### Computed Young's modulus and mean nearest-neighbour distance for a set of crystals of space group Pm-3m

For each of 19 crystals of space group Pm-3m, the Young's modulus and mean nearest-neighbour distance were calculated using MACE-MPA-0 as implemented in MACE 0.3.16, and the results are collected in the following table.

```
crystal	Young's modulus (GPa)	mean nearest-neighbour distance (Å)
Sc3AlN4	383.1	2.2158
ScAl3N4	368.2	2.1143
BaB6	294.8	1.9353
Hf3NbO8	276.6	2.1888
HfCr3N4	228.8	2.1351
Nb4CN3	226.9	2.2295
Sc3InC	194.4	2.4585
Eu3CdO4	140.3	2.5088
Lu3ScS4	128.1	2.6803
Y3GaO	112.5	2.5517
La4As3N	111.4	3.0102
As	111.3	2.7249
Zn4Se3S	93.4	2.6510
La3MgO	70.4	2.7604
MgPb3S4	65.9	2.9418
Sr3ZnO	55.3	2.8078
Na4ClF3	47.8	2.5482
Ag3IO	29.3	2.5057
Li3TlTe3	28.0	3.0326
```

Li3TlTe3 shows the largest mean nearest-neighbour distance of all entries, 3.0326 Å. At the other end of the range lies BaB6, with 1.9353 Å. The mean nearest-neighbour distance and the Young's modulus are inversely correlated in this set: a larger mean nearest-neighbour distance is mostly accompanied by a lower Young's modulus. La4As3N and Ag3IO provide a counterexample. The mean nearest-neighbour distance of La4As3N is larger (3.0102 Å against 2.5057 Å), but the Young's modulus of La4As3N is higher (111.4 GPa against 29.3 GPa). Although the mean nearest-neighbour distance is nearly identical for Sc3AlN4 (2.2158 Å) and Nb4CN3 (2.2295 Å), their Young's moduli differ markedly, at 383.1 GPa and 226.9 GPa.